The table lists the electron affinity and ionisation energy of 10 films with (110) faces. All values were calculated with WC in SIESTA 5.4.2. Relaxed structures were taken from prior PBEsol calculations.

| crystal | crystal structure | film | electron affinity (eV) | ionisation energy (eV) |
|---|---|---|---|---|
| HgSe(110) | zinc blende | 10.9 Å | 4.761 | 5.29 |
| Mg3Zn2O5(110) | I4/mmm | 4.2 Å | 2.631 | 4.65 |
| SiGeO4(110) | C222_1 | 15.0 Å | 4.348 | 8.27 |
| InAs(110) | – | 9 Å, As at the surface | 3.939 | 4.90 |
| In2PN(110) | Pmc2_1 | 10.0 Å | 4.364 | 5.11 |
| SiGe(110) | zinc blende | 3.9 Å, H-capped | 2.761 | 4.97 |
| ZrPtGe(110) | half-Heusler | 4.3 Å | 3.682 | 3.81 |
| AlAs(110) | zinc blende | 18.1 Å | 4.384 | 5.26 |
| MgSiAs2(110) | I-42d | 6.3 Å | 4.599 | 4.99 |
| Ge3Sn(110) | C2/m | 8.0 Å, H-capped | 3.522 | 4.65 |

In most pairs of crystals, the one with the higher ionisation energy also had the larger electron affinity. SiGeO4(110) and MgSiAs2(110) did not fit this. The ionisation energy of SiGeO4(110) was higher (8.27 eV against 4.99 eV), but its electron affinity, 4.348 eV, was smaller than the 4.599 eV of MgSiAs2(110).